### Survey of band gaps in crystals of four elements

For 12 crystals of four elements, the band gaps were calculated with revPBE in ABINIT. The results follow. The crystal structures were relaxed beforehand with LDA. The mean atomic mass follows directly from each formula and is not a calculated quantity.

| crystal | band gap (eV) | mean atomic mass (u) |
|---|---|---|
| Ti3Cr3C2N4 (P3m1) | 0.00 | 31.64 |
| NaYAsBr (R3m) | 2.05 | 66.68 |
| Ba2ZrSnO6 (Fm-3m) | 4.41 | 58.06 |
| Cs2GePbI6 (Pmc2_1) | 2.16 | 130.71 |
| SrCaHf2O6 (Imm2) | 4.36 | 58.07 |
| ZrHf2TiO8 (I-4) | 3.51 | 52.01 |
| Cs2SnPbI6 (Pmc2_1) | 2.18 | 135.31 |
| Ti3Nb3C2N4 (P3m1) | 0.00 | 41.86 |
| SrCaSn2O6 (Imm2) | 2.43 | 46.11 |
| InCoCuAu (F-43m) | 0.00 | 108.57 |
| Ti3W3C2N4 (P3m1) | 0.00 | 64.60 |
| Ba2ZrTiO6 (Fm-3m) | 2.50 | 50.97 |

Averaged over the 3 crystals that contain carbon, the band gap is 0.00 eV. The remaining crystals average 2.62 eV. Knowing the mean atomic mass of a crystal in this table says little about its band gap. Band gaps calculated with revPBE are usually smaller than measured ones.